# Calculated Poisson's ratio and mean nearest-neighbour distance of crystals of space group Cm that contain sulfur

Using SevenNet 0.13.0 with SevenNet-l3i5+D3(BJ), I obtained the Poisson's ratio and mean nearest-neighbour distance of 10 crystals of space group Cm that contain sulfur, listed in the table below. Note on the mean atomic mass: it follows from the formula and does not depend on the calculations.

| crystal | Poisson's ratio | mean nearest-neighbour distance (Å) | mean atomic mass (u) |
|---|---|---|---|
| In6Te4SeS | 0.31 | 2.764 | 109.2 |
| BiSb2AsTe4S2 | 0.30 | 2.736 | 110.2 |
| In6Te3Se2S | 0.29 | 2.725 | 105.1 |
| In6TeSe4S | 0.31 | 2.683 | 97.0 |
| HfSn2Se4S2 | 0.27 | 2.624 | 88.4 |
| Hf2SnSe4S2 | 0.26 | 2.610 | 95.1 |
| GaIn3Se3S | 0.33 | 2.541 | 85.4 |
| Ga3In3Se4S2 | 0.32 | 2.495 | 77.8 |
| Mg2Zn6TeSeS6 | 0.36 | 2.383 | 52.5 |
| Zn8TeSeS6 | 0.35 | 2.357 | 57.6 |

There is a general tendency for the mean atomic mass to be lower when the Poisson's ratio is higher. This does not hold for In6Te4SeS and HfSn2Se4S2. Although the Poisson's ratio of In6Te4SeS is higher (0.31 compared with 0.27), its mean atomic mass of 109.2 u is higher than the 88.4 u of HfSn2Se4S2.